# Computed gap between filled and empty levels and maximum atomic spin moment of point defects in crystals that contain nitrogen

This entry collects the gap between filled and empty levels and maximum atomic spin moment of 6 point defects in crystals that contain nitrogen. All values come from PBEsol0 calculations run in the unnamed code. Atomic positions and cells were taken from a prior relaxation with PBEsol.

| crystal | crystal structure | defect | gap between filled and empty levels (eV) | max. spin moment of an atom (μB) |
|---|---|---|---|---|
| SiGeN2O | P2_1 | Al-doped, cell of 30 atoms | 1.02 | 0.33 |
| Ge3N4 | Fd-3m | C-doped, cell of 28 atoms | 0.00 | 0.35 |
| Sc3Al3GaIn4BN12 | P3 | In vacancy (site 3 of 4), cell of 23 atoms | 1.85 | 0.65 |
| AlN | zinc blende | C-doped, cell of 54 atoms | 0.00 | 0.39 |
| Sn3N4 | P31c | C-doped, cell of 28 atoms | 2.20 | 0.54 |
| GaInN2 | P-4m2 | In vacancy, −0.5% biaxial strain in the (001) plane, cell of 31 atoms | 1.20 | 0.54 |

At 0.65 μB, the maximum atomic spin moment of the In vacancy in Sc3Al3GaIn4BN12 is the largest listed, whereas that of Al-doped SiGeN2O, at 0.33 μB, is the smallest. As a rule, though with exceptions, a crystal whose gap between filled and empty levels is larger also has a larger maximum atomic spin moment. Not every pair follows it, however. For Al-doped SiGeN2O the gap between filled and empty levels is 1.02 eV and for C-doped AlN it is 0.00 eV, so Al-doped SiGeN2O has the larger gap between filled and empty levels, but its maximum atomic spin moment of 0.33 μB is smaller than the 0.39 μB found for C-doped AlN.